### Values of elastic constant C12 and density of states near the Fermi level in crystals of space group I-4m2

Here we report calculated elastic constant C12 and density of states near the Fermi level for 11 crystals of space group I-4m2. All values come from PBEsol calculations run in the unnamed code. Calculations of this kind do not tell us whether all of these crystals can be made, and some of them exist only on paper.

```
crystal,C12 (GPa),DOS within 0.2 eV of the Fermi level (states/eV per atom)
InCuAg2,104,0.29
Hf2TiTaN4,118,0.39
TiMoN,145,0.55
TiWC,134,0.56
CaCoNiGe2,47,0.64
VWC,130,0.66
TiAlAgRu,205,0.66
CaCoNiSn2,48,0.67
TiAlN,192,0.67
CaCoNiSi2,59,0.73
CoCuRhMo,249,0.83
```

Of all the entries, CoCuRhMo reaches the highest elastic constant C12 (249 GPa), while CaCoNiGe2 has the lowest elastic constant C12 (47 GPa). Comparing the density of states near the Fermi level with the elastic constant C12, no clear trend emerges across these crystals. Of the crystals listed, 3 contain calcium. Their elastic constant C12 averages 51 GPa, against 160 GPa for the remaining ones.